## Table of change in volume per atom, substitution energy and distance to the site's neighbours for point defects in crystals that contain phosphorus

The table lists the change in volume per atom, substitution energy and distance to the site's neighbours of 8 point defects in crystals that contain phosphorus, calculated with PET-MAD-S 1.6 in UPET 0.3.1.

```
crystal      crystal structure                      defect  change in volume (%)  substitution energy (eV)  mean distance to neighbours (Å)
AlGaAsP                   Pmm2  In-doped, cell of 32 atoms                 1.440                       0.3                            2.568
BaZn2P2                 I4/mmm  As-doped, cell of 25 atoms                 0.879                       0.1                            2.542
Nb2Cd3P4                 P-43m  Mg-doped, cell of 36 atoms                -0.196                      -0.9                            2.513
Al2Ga3As2P3                 Cm  Si-doped, cell of 30 atoms                 0.237                       2.0                            2.385
GaInAsP                     Pm  Sb-doped, cell of 24 atoms                 1.858                       0.5                            2.694
KTiPBr2                  P-6m2  Se-doped, cell of 35 atoms                 0.774                      -1.4                            2.540
Ga3SbAsP                  P3m1  Te-doped, cell of 24 atoms                 0.613                      -0.1                            2.687
HgP4                    P2_1/c   S-doped, cell of 30 atoms                 0.380                       0.3                            2.154
```

Si-doped Al2Ga3As2P3 has the highest substitution energy in the table (2.0 eV). The lowest substitution energy is found for Se-doped KTiPBr2 (-1.4 eV). Sorted by change in volume per atom, the crystals show no systematic order in substitution energy. Among the 4 crystals that contain gallium, the substitution energy averages 0.7 eV, and among the others it averages -0.5 eV. All defects considered are neutral. Their energies are given for atoms exchanged with the pure elements.